For 7 point defects in crystals that contain oxygen we computed the maximum gap near the Fermi level and maximum atomic spin moment at the PBE level in CP2K 2026.2. The results are given in the following table. The geometries come from an earlier relaxation with PBEsol.

| crystal | crystal structure | defect | max. gap near the Fermi level (eV) | max. spin moment of an atom (μB) |
|---|---|---|---|---|
| MgTa2O6 | P4_2/mnm | Ir-doped, cell of 36 atoms | 1.52 | 1.10 |
| ZrHfO4 | P-4m2 | In-doped, cell of 24 atoms | 3.98 | 0.08 |
| LaYTa2O8 | P2 | W-doped, cell of 24 atoms | 3.00 | 0.86 |
| Sc2TaNbO8 | P2 | Hf-doped, cell of 24 atoms | 3.67 | 0.42 |
| Ta2O5 | Pbam | N-doped, cell of 28 atoms | 1.38 | 0.80 |
| La2ZnNiO6 | R-3 | Zn vacancy, cell of 39 atoms | 0.83 | 0.16 |
| SnSiO4 | Cmmm | Sn vacancy, cell of 23 atoms | 2.23 | 0.00 |

In this table there is no clear relation between the maximum gap near the Fermi level and the maximum atomic spin moment. Looking at the maximum atomic spin moment, Ir-doped MgTa2O6 comes out on top with 1.10 μB, and the Sn vacancy in SnSiO4 comes last with 0.00 μB. The 4 crystals that contain tantalum have a mean maximum atomic spin moment of 0.80 μB, compared with 0.08 μB for the others.